Maximum atomic spin moment and density of states near the Fermi level of crystals of three elements

The table below has 11 crystals of three elements in it. The columns are maximum atomic spin moment and density of states near the Fermi level. None of it is measured. It all comes from LAK runs in VASP. One thing to know: the crystal structures came from an earlier relaxation with r2SCAN.

<table>
<tr><th>crystal</th><th>structure</th><th>max. spin moment of an atom (μB)</th><th>DOS within 0.2 eV of the Fermi level (states/eV per atom)</th></tr>
<tr><td>Hf4CrN5</td><td>I4/m</td><td>3.0</td><td>0.3</td></tr>
<tr><td>Co6NiPt</td><td>P-6m2</td><td>2.0</td><td>0.6</td></tr>
<tr><td>CoRhAs</td><td>P-62m</td><td>1.9</td><td>0.5</td></tr>
<tr><td>Cr3NiPb4</td><td>P-3m1</td><td>3.8</td><td>0.6</td></tr>
<tr><td>SrNi2O3</td><td>Cmmm</td><td>0.0</td><td>0.3</td></tr>
<tr><td>AlCoNi</td><td>half-Heusler</td><td>2.0</td><td>1.2</td></tr>
<tr><td>Mn4In5Ni</td><td>P4/mmm</td><td>4.0</td><td>0.6</td></tr>
<tr><td>K2IrF6</td><td>P-3m1</td><td>0.7</td><td>0.8</td></tr>
<tr><td>Co6NiIr</td><td>P-6m2</td><td>2.0</td><td>0.7</td></tr>
<tr><td>AlCoAg</td><td>half-Heusler</td><td>2.1</td><td>0.8</td></tr>
<tr><td>NbVO4</td><td>I-4m2</td><td>1.8</td><td>0.2</td></tr>
</table>

Compare the maximum atomic spin moment with the density of states near the Fermi level. There's no clear pattern in this table. Which crystal has the largest maximum atomic spin moment? That's Mn4In5Ni, at 4.0 μB. The smallest belongs to SrNi2O3, at 0.0 μB.